For 9 crystals that contain iodine, the formation energy, band gap and mean nearest-neighbour distance were calculated with PBE, using Quantum ESPRESSO 7.5. The results are gathered in the table below.

```json
[
  {"crystal": "Ag2SnPbI6", "structure": "P4/m", "formation energy (eV/atom)": -0.2624, "band gap (eV)": 0.000, "mean nearest-neighbour distance (Å)": 3.1884},
  {"crystal": "LiAg2SbI6", "structure": "P4/m", "formation energy (eV/atom)": -0.3271, "band gap (eV)": 0.239, "mean nearest-neighbour distance (Å)": 3.0065},
  {"crystal": "K2AlAuI6", "structure": "P4/mmm", "formation energy (eV/atom)": -0.8758, "band gap (eV)": 0.000, "mean nearest-neighbour distance (Å)": 3.0352},
  {"crystal": "Li6I3N", "structure": "I4/m", "formation energy (eV/atom)": -0.9591, "band gap (eV)": 2.503, "mean nearest-neighbour distance (Å)": 2.2336},
  {"crystal": "CsMnI3", "structure": "P6_3/mmc", "formation energy (eV/atom)": -1.0547, "band gap (eV)": 1.878, "mean nearest-neighbour distance (Å)": 3.1616},
  {"crystal": "Cs2RhI3Cl3", "structure": "R3m", "formation energy (eV/atom)": -1.0782, "band gap (eV)": 0.000, "mean nearest-neighbour distance (Å)": 2.7995},
  {"crystal": "Cs4SnPb3I12", "structure": "I4/m", "formation energy (eV/atom)": -1.1324, "band gap (eV)": 1.303, "mean nearest-neighbour distance (Å)": 3.3625},
  {"crystal": "CsTlI2", "structure": "P4/mmm", "formation energy (eV/atom)": -1.1809, "band gap (eV)": 2.745, "mean nearest-neighbour distance (Å)": 3.8293},
  {"crystal": "BaSr3I4F4", "structure": "I4mm", "formation energy (eV/atom)": -2.9218, "band gap (eV)": 4.277, "mean nearest-neighbour distance (Å)": 2.8498}
]
```

Among the crystals in the table, Ag2SnPbI6 has the highest formation energy (-0.2624 eV/atom), and BaSr3I4F4 has the lowest formation energy (-2.9218 eV/atom). If we compare the band gap with the formation energy, we see a general tendency for a larger band gap to come with a lower formation energy. An exception is LiAg2SbI6. Its band gap (0.239 eV) is larger than that of Cs2RhI3Cl3 (0.000 eV), while its formation energy (-0.3271 eV/atom) is higher than that of Cs2RhI3Cl3 (-1.0782 eV/atom). The tendency does not hold for Li6I3N and Cs4SnPb3I12 either. Of the two, Li6I3N has the larger band gap, 2.503 eV against 1.303 eV for Cs4SnPb3I12, while its formation energy, -0.9591 eV/atom, is higher than the -1.1324 eV/atom found for Cs4SnPb3I12. It is worth remembering that PBE usually gives band gaps smaller than those found by measurement.